## Exercise: comparing estimated Vickers hardness, longitudinal speed of sound, band gap and Debye temperature across elemental crystals

The values in the table are not measured but calculated: estimated Vickers hardness, longitudinal speed of sound, band gap and Debye temperature for 6 elemental crystals, obtained with r2SCAN in GPAW.

```
crystal  structure  estimated Vickers hardness (GPa)  longitudinal speed of sound (km/s)  band gap (eV)  elastic Debye temperature (K)
Si          I4/mmm                               7.6                               8.437           0.40                          573.4
C          diamond                              83.3                              18.319           4.35                         2276.2
C             Ia-3                              81.6                              17.708           2.72                         2242.9
Si            Ia-3                              11.5                               8.748           0.00                          680.8
Si         diamond                              10.3                               9.016           0.79                          657.2
C           I4/mmm                              67.2                              17.376           2.63                         2070.4
```

The band gap ranges from 0.00 eV for Si (Ia-3) up to 4.35 eV for C (diamond). On the whole, a higher longitudinal speed of sound goes with a larger band gap in this table. Not every pair follows this. Although Si (Ia-3) has a higher longitudinal speed of sound than Si (I4/mmm) (8.748 km/s against 8.437 km/s), its band gap is smaller (0.00 eV against 0.40 eV). If we separate the 3 crystals that contain carbon from the rest, the mean band gap is 3.23 eV for the first group and 0.40 eV for the second.